Crystals of space group Pm-3m that contain oxygen: lattice parameter a, electronic permittivity, static permittivity and density

The table lists lattice parameter a, electronic permittivity, static permittivity and density for 6 crystals of space group Pm-3m that contain oxygen, calculated with r2SCAN in the unnamed code.

```
crystal  a (Å)  electronic relative permittivity  static relative permittivity  density (g/cm³)
Mg3ZnO4   4.22                              3.43                          12.3            4.461
Na3ClO    4.47                              2.65                          14.8            2.245
Li8SO3    4.89                              3.08                           9.5            1.925
Li8S3O    5.43                              3.53                          10.6            1.736
Sr3CaO4   5.08                              3.53                          39.2            4.643
SrCa3O4   4.90                              3.53                          18.2            3.834
```

The lattice parameter a of Li8S3O, 5.43 Å, is the largest in the table. That of Mg3ZnO4, 4.22 Å, is the smallest. Crystals with a larger lattice parameter a mostly have a higher electronic permittivity as well. Na3ClO and Mg3ZnO4 depart from this. The lattice parameter a of Na3ClO is larger (4.47 Å against 4.22 Å), but its electronic permittivity is lower (2.65 against 3.43).